This page lists the longitudinal speed of sound, phonon-limited resistivity at 300 K and shear modulus of 9 crystals that contain copper. I calculated all values with PBEsol in the unnamed plane-wave code.

```
crystal,structure,longitudinal speed of sound (km/s),resistivity from phonons at 300 K (μΩ cm),shear modulus (GPa)
NiCu2Ag,I4/mmm,4.9,2.6,52
CuSn,NiAs type,4.2,5.5,40
Al3CoCu,P3m1,7.2,6.6,88
Cu3Rh,Cmmm,5.3,8.0,70
Al4CoNi2Cu,Pmmm,6.6,10.5,75
AlCu2Mo3,P4/mmm,5.7,18.8,58
HfCu2Si2,I4/mmm,5.4,25.4,69
Ti2AlCu,P4/mmm,6.4,28.8,64
Ti5Cu3,P4/mmm,5.8,37.7,52
```

Where the shear modulus is higher, the longitudinal speed of sound is usually higher too. Cu3Rh does not fit the trend. Compared with Ti5Cu3, its shear modulus is higher (70 GPa against 52 GPa), while its longitudinal speed of sound is lower (5.3 km/s against 5.8 km/s).